Comparing crystals that contain fluorine by net spin moments per atom

This page gives calculated net spin moments per atom for 15 crystals that contain fluorine. The calculations were done in VASP at the r2SCAN level. These calculations start from structures that had already been relaxed with PBE+U. Unlike the other columns, the mean atomic mass needs no calculation beyond the formula.

```
crystal               net moment per atom (μB)  mean atomic mass (u)
Mn4O3F9 (C2)                             0.813                 27.42
Rb2KMnF5 (P4/mbm)                        0.555                 40.00
LiMnZnF6 (P321)                          0.445                 26.81
LiCdCoF6 (C2/c)                          0.444                 32.47
Sr2Ca2Mn3F14 (P-62m)                     0.238                 32.68
RbCoHg3F9 (P-6c2)                        0.228                 65.51
NiHg2F6 (P4_2/mnm)                       0.222                 63.76
NaFeHgF6 (P321)                          0.185                 43.71
CsZnFeF6 (Imma)                          0.000                 40.90
Cd2Fe2OF6 (Fd-3m)                        0.000                 42.41
ScFeF5 (Cmcm)                            0.000                 27.97
KMnZnF6 (Imma)                           0.000                 30.38
Sr2MnZn2F10 (C2/m)                       0.000                 36.73
K2MnCdF6 (P4/mmm)                        0.000                 35.95
Li2Ni3O3F2 (I4/mmm)                      0.000                 27.60
```

Sorting by mean atomic mass does not bring the net spin moment per atom into any recognisable order.